10 crystals that contain hydrogen with their mean nearest-neighbour distance and Fermi velocity, calculated with PBE in GPAW.

```
crystal              mean nearest-neighbour distance (Å)  mean Fermi velocity (×10⁵ m/s)
ScHF (half-Heusler)                                2.202                            2.88
VCrH (Cm)                                          1.788                            2.76
ZrHClO (Pmm2)                                      1.701                            2.18
NiH (rock salt)                                    1.861                            4.07
LaH2 (fluorite)                                    2.451                            4.99
ZrH2 (I4/mmm)                                      2.080                            4.28
ZrH (P4_2/mmc)                                     2.041                            3.52
YHF (half-Heusler)                                 2.342                            4.31
CdH2 (fluorite)                                    2.207                            5.50
MoH (P4_2/mmc)                                     1.835                            4.80
```

Mean nearest-neighbour distance is largest for LaH2 (2.451 Å) and smallest for ZrHClO (1.701 Å). Crystals with a larger mean nearest-neighbour distance mostly have a higher Fermi velocity. For ScHF the mean nearest-neighbour distance is larger than for MoH (2.202 Å, 1.835 Å), but the Fermi velocity is lower (2.88 ×10⁵ m/s, 4.80 ×10⁵ m/s). ScHF and CdH2 have nearly the same mean nearest-neighbour distance (2.202 Å, 2.207 Å) but clearly different Fermi velocity (2.88 ×10⁵ m/s, 5.50 ×10⁵ m/s).